All values in the table below are results of calculations with PET-MAD-S 1.6 in UPET. They give the bulk modulus and mean nearest-neighbour distance of 6 crystals of space group Cmmm that contain copper.

```
crystal     bulk modulus (GPa)  mean nearest-neighbour distance (Å)
CuAsF4                      72                               2.0856
Al6Cu2Ru                   104                               2.5056
HfTiCu2Ge2                 134                               2.5624
CaZnCu4                     89                               2.5627
CaZn2Cu3                    82                               2.5810
Al5Cu                       98                               2.7217
```

The highest bulk modulus in the table belongs to HfTiCu2Ge2, with 134 GPa, and the lowest to CuAsF4, with 72 GPa. For the crystals in the table, the bulk modulus does not follow the mean nearest-neighbour distance in any evident way.